## Density of states near the Fermi level, volume per atom, density and formation energy across crystals of space group Cm

We ran PBE calculations in CP2K on 8 crystals of space group Cm, and what you see in the table are the resulting density of states near the Fermi level, volume per atom, density and formation energy.

| crystal | DOS within 0.2 eV of the Fermi level (states/eV per atom) | volume per atom (Å³) | density (g/cm³) | formation energy (eV/atom) |
|---|---|---|---|---|
| Ta3NbCN3 | 0.33 | 13.300 | 10.8 | −0.663 |
| VW2CN2 | 0.35 | 9.821 | 12.9 | −0.603 |
| MoAsP | 0.31 | 16.101 | 6.9 | −0.356 |
| WSiGe | 0.18 | 14.625 | 10.8 | −0.040 |
| ZrSi3Ge4 | 0.24 | 19.180 | 5.0 | −0.008 |
| Ti2NiMo3 | 1.15 | 15.333 | 8.0 | 0.094 |
| TaAgW3 | 0.65 | 16.650 | 16.8 | 0.316 |
| Si2Ge2SnC | 0.17 | 19.451 | 4.7 | 0.341 |

The volume per atom spans from 9.821 Å³ for VW2CN2 up to 19.451 Å³ for Si2Ge2SnC. So volume per atom and formation energy tend to rise together, and a larger volume per atom generally means a higher formation energy. Not every crystal fits, though. Ta3NbCN3 has a volume per atom of 13.300 Å³ against 9.821 Å³ for VW2CN2, but its formation energy, at −0.663 eV/atom, is lower than the −0.603 eV/atom of VW2CN2. Take the 3 crystals that contain germanium. Their mean volume per atom is 17.752 Å³. For the remaining crystals it's 14.241 Å³.